The table lists the maximum zone-centre phonon frequency without LO shift, elastic constant C12, elastic constant C33 and formation energy of 13 crystals that contain tin, calculated with SevenNet-0 in SevenNet.

```json
[
  {"crystal": "MnRuSn4", "structure": "I422", "max. phonon at Γ, no LO shift (cm⁻¹)": 168.8, "C12 (GPa)": 59.7, "C33 (GPa)": 77.71, "formation energy (eV/atom)": -0.12},
  {"crystal": "ZrNiSn", "structure": "P-62m", "max. phonon at Γ, no LO shift (cm⁻¹)": 195.2, "C12 (GPa)": 113.9, "C33 (GPa)": 139.64, "formation energy (eV/atom)": -0.60},
  {"crystal": "Pd3GeSn2", "structure": "R-3m", "max. phonon at Γ, no LO shift (cm⁻¹)": 211.7, "C12 (GPa)": 84.1, "C33 (GPa)": 157.62, "formation energy (eV/atom)": -0.36},
  {"crystal": "NiSnSb2", "structure": "R3m", "max. phonon at Γ, no LO shift (cm⁻¹)": 225.8, "C12 (GPa)": 45.4, "C33 (GPa)": 62.32, "formation energy (eV/atom)": 0.07},
  {"crystal": "Cs2Sn2BrCl5", "structure": "I4/mmm", "max. phonon at Γ, no LO shift (cm⁻¹)": 242.2, "C12 (GPa)": 21.4, "C33 (GPa)": 39.28, "formation energy (eV/atom)": -1.50},
  {"crystal": "Si4GeSn2", "structure": "R3m", "max. phonon at Γ, no LO shift (cm⁻¹)": 445.1, "C12 (GPa)": 43.9, "C33 (GPa)": 88.55, "formation energy (eV/atom)": 0.10},
  {"crystal": "SrSnSO2", "structure": "P4/mmm", "max. phonon at Γ, no LO shift (cm⁻¹)": 550.8, "C12 (GPa)": 86.3, "C33 (GPa)": 188.51, "formation energy (eV/atom)": -1.63},
  {"crystal": "ZnSnO3", "structure": "R32", "max. phonon at Γ, no LO shift (cm⁻¹)": 617.1, "C12 (GPa)": 144.2, "C33 (GPa)": 220.07, "formation energy (eV/atom)": -1.54},
  {"crystal": "Zn2SiSnO6", "structure": "R3", "max. phonon at Γ, no LO shift (cm⁻¹)": 737.0, "C12 (GPa)": 162.6, "C33 (GPa)": 286.00, "formation energy (eV/atom)": -1.78},
  {"crystal": "BaHf2SnO6", "structure": "P4/mmm", "max. phonon at Γ, no LO shift (cm⁻¹)": 738.9, "C12 (GPa)": 106.7, "C33 (GPa)": 313.62, "formation energy (eV/atom)": -2.94},
  {"crystal": "SrCaSn2O6", "structure": "P4/mmm", "max. phonon at Γ, no LO shift (cm⁻¹)": 746.5, "C12 (GPa)": 80.4, "C33 (GPa)": 273.16, "formation energy (eV/atom)": -2.17},
  {"crystal": "Ca2IrSnO6", "structure": "P4/mmm", "max. phonon at Γ, no LO shift (cm⁻¹)": 782.7, "C12 (GPa)": 145.6, "C33 (GPa)": 286.67, "formation energy (eV/atom)": -1.77},
  {"crystal": "Si3GeSnC3", "structure": "R3m", "max. phonon at Γ, no LO shift (cm⁻¹)": 849.7, "C12 (GPa)": 88.3, "C33 (GPa)": 236.65, "formation energy (eV/atom)": 0.26}
]
```

- With 313.62 GPa, BaHf2SnO6 shows the highest elastic constant C33. Cs2Sn2BrCl5 shows the lowest, with 39.28 GPa.
- In most cases, the maximum zone-centre phonon frequency without LO shift is higher where the elastic constant C33 is higher.
- Compared with Cs2Sn2BrCl5, ZrNiSn has a higher elastic constant C33, 139.64 GPa against 39.28 GPa, and nevertheless a lower maximum zone-centre phonon frequency without LO shift, 195.2 cm⁻¹ against 242.2 cm⁻¹.
- BaHf2SnO6 and Si3GeSnC3 break the trend as well: the elastic constant C33 of BaHf2SnO6 is higher (313.62 GPa against 236.65 GPa), while its maximum zone-centre phonon frequency without LO shift is lower (738.9 cm⁻¹ against 849.7 cm⁻¹).
- A mean elastic constant C33 of 261.34 GPa is found for the 6 crystals that contain oxygen, against 114.54 GPa for all others.